PBE calculations in the unnamed plane-wave code gave the surface energy and mean nearest-neighbour distance listed here for 13 films that contain palladium.

```
crystal        crystal structure    film  surface energy (J/m²)  mean nearest-neighbour distance (Å)
Sr4PdPb(100)              Pmn2_1   8.0 Å                    0.4                               3.0828
HfPdBi(110)                 I4mm  11.9 Å                    1.0                               2.8224
ZnPd(101)                 P4/mmm   8.9 Å                    1.1                               2.6279
FePd(10-10)                 R-3m   6.3 Å                    1.6                               2.5310
Zn2NiPd(110)                Pmmm   6.5 Å                    1.3                               2.5203
PdSe2(100)                  Pbca   9.5 Å                    0.2                               2.4757
Pd2SiGe(001)                P2_1  16.1 Å                    0.7                               2.4544
Ni2Pd(11-20)               P-3m1   5.3 Å                    1.8                               2.4374
NiPdGe2(100)              Pmn2_1  14.3 Å                    1.2                               2.4144
NiPdSiGe(100)             Pmn2_1  10.0 Å                    1.2                               2.3587
Ni3PdSi4(010)             P2_1/m   5.1 Å                    1.6                               2.2668
Ba2PdO3(100)                Immm   3.9 Å                    0.6                               2.2127
PdPtF6(11-20)                R-3   7.9 Å                    0.5                               1.9611
```

The surface energy ranges from 0.2 J/m² for PdSe2(100) to 1.8 J/m² for Ni2Pd(11-20). No clear trend connects mean nearest-neighbour distance with surface energy in this table. Mean surface energy: 1.4 J/m² for the 5 crystals that contain nickel, 0.8 J/m² for the others. The mean nearest-neighbour distance of PdSe2(100) and of Ni2Pd(11-20) is almost equal, 2.4757 Å and 2.4374 Å, yet the surface energy differs clearly, 0.2 J/m² against 1.8 J/m².